### Summary of surface energy, mean nearest-neighbour distance and ionisation energy for films with (001) faces

Below are 9 films with (001) faces. Their surface energy, mean nearest-neighbour distance and ionisation energy were calculated using r2SCAN as implemented in VASP.

| crystal | crystal structure | film | surface energy (J/m²) | mean nearest-neighbour distance (Å) | ionisation energy (eV) |
|---|---|---|---|---|---|
| MgSe(001) | rock salt | 13.6 Å | 0.4 | 2.6839 | 5.5 |
| SiN2(001) | Pa-3 | 11.1 Å | 2.5 | 1.6040 | 6.1 |
| CaSO4(001) | Cmcm | 7.0 Å | 0.4 | 1.6121 | 7.5 |
| GeO2(001) | P4_12_12 | 12.6 Å | 1.7 | 1.7261 | 8.3 |
| Ta2ZnO6(001) | P4_2/mnm | 9.2 Å | 2.0 | 1.8738 | 8.1 |
| TaInO4(001) | P2/c | 5.2 Å | 1.4 | 1.9102 | 7.2 |
| ZrTiO4(001) | C2/m | 14.4 Å | 1.4 | 1.9278 | 6.5 |
| AgPbAsS3(001) | P2_1/c | 7.2 Å | 0.3 | 2.4055 | 5.3 |
| NaBF4(001) | Cmcm | 3.5 Å | 0.2 | 1.5624 | 9.6 |

- NaBF4(001) has the highest ionisation energy in the table (9.6 eV), and AgPbAsS3(001) the lowest ionisation energy (5.3 eV).
- In most cases a crystal with a higher ionisation energy has a smaller mean nearest-neighbour distance.
- The tendency does not hold for Ta2ZnO6(001) against SiN2(001): the ionisation energy is higher for Ta2ZnO6(001) (8.1 eV against 6.1 eV), whereas its mean nearest-neighbour distance is larger (1.8738 Å against 1.6040 Å).